Listed here are 12 point defects in crystals that contain mercury with their distance to the site's neighbours and change in volume per atom, all calculated with PBEsol using GPAW.

```
crystal     crystal structure                                            defect  mean distance to neighbours (Å)  change in volume (%)
HgS                    P6_3mc                                          16.7% Ga                           2.4425                  -1.8
CdHgTeS                   R3m                         P-doped, cell of 28 atoms                           2.4763                  -0.6
Zn2CdHgS4                P3m1  25% As, +2.4% biaxial strain in the (0001) plane                           2.5077                   3.0
In2HgSe4                  I-4                        Au-doped, cell of 35 atoms                           2.5782                  -1.3
Cd5HgTeSe5               P3m1                        Ag-doped, cell of 36 atoms                           2.6010                  -0.7
Zn2HgTe2Se              I-4m2                        Li-doped, cell of 30 atoms                           2.6456                  -1.7
Cd2HgTe3                 P3m1                                            25% Ga                           2.7364                  -0.7
CdHgSeS                   R3m                        Te-doped, cell of 28 atoms                           2.7627                   1.4
CdHg5SeS5                P3m1                                            20% Bi                           2.8867                   5.8
Li3Mg3Hg2               P-6m2                        Cu-doped, cell of 24 atoms                           2.9124                  -1.9
CdHg2Te3                 Imm2                        Bi-doped, cell of 30 atoms                           3.0258                   2.4
In2Hg                  I4/mmm                                            25% Cd                           3.2224                  -3.1
```

Within this set of crystals, the change in volume per atom cannot be read off from the distance to the site's neighbours. The values of change in volume per atom span the interval between In2Hg with 25% Cd, with -3.1 %, and CdHg5SeS5 with 20% Bi, with 5.8 %.